We calculated the maximum shift of a host atom, defect formation energy, gap between filled and empty levels and outward shift of the neighbours of 6 point defects in crystals that contain sulfur with r2SCAN, running the calculations in VASP. The table gathers the results.

```
crystal     crystal structure                                             defect  max. shift of a host atom (Å)  defect formation energy (eV)  gap between filled and empty levels (eV)  mean outward shift of neighbours (Å)
ScBiSO2                 P-6m2                Sc-on-Bi antisite, cell of 30 atoms                          0.169                          −6.0                                      2.17                                −0.128
Zn2Cd2Se3S                 Pm   S-on-Se antisite (site 3 of 3), cell of 32 atoms                          0.092                          −0.1                                      1.41                                −0.089
Ga2SeS                      –          S-on-Se antisite, sheet, cell of 36 atoms                          0.040                          −0.3                                      2.64                                −0.028
MgSn2Se2S               P-3m1                 Sn-on-S antisite, cell of 24 atoms                          0.158                           2.3                                      0.00                                 0.024
Zn2SeS                  P-4m2                 Se-on-S antisite, cell of 32 atoms                          0.088                           0.3                                      2.18                                 0.088
Hg6Te3Se2S               P3m1  Hg-on-Se antisite (site 2 of 2), cell of 36 atoms                          0.544                           1.7                                      0.00                                 0.225
```

In this table, maximum shift of a host atom and gap between filled and empty levels tend to pull against each other, with a larger maximum shift of a host atom in most cases pairing with a smaller gap between filled and empty levels. The Sc-on-Bi antisite in ScBiSO2 and the S-on-Se antisite in Zn2Cd2Se3S run against this tendency. The Sc-on-Bi antisite in ScBiSO2 has the larger maximum shift of a host atom of the two (0.169 Å and 0.092 Å), while its gap between filled and empty levels is larger (2.17 eV and 1.41 eV). Each defect is neutral, and its energy is for atoms exchanged with the pure elements.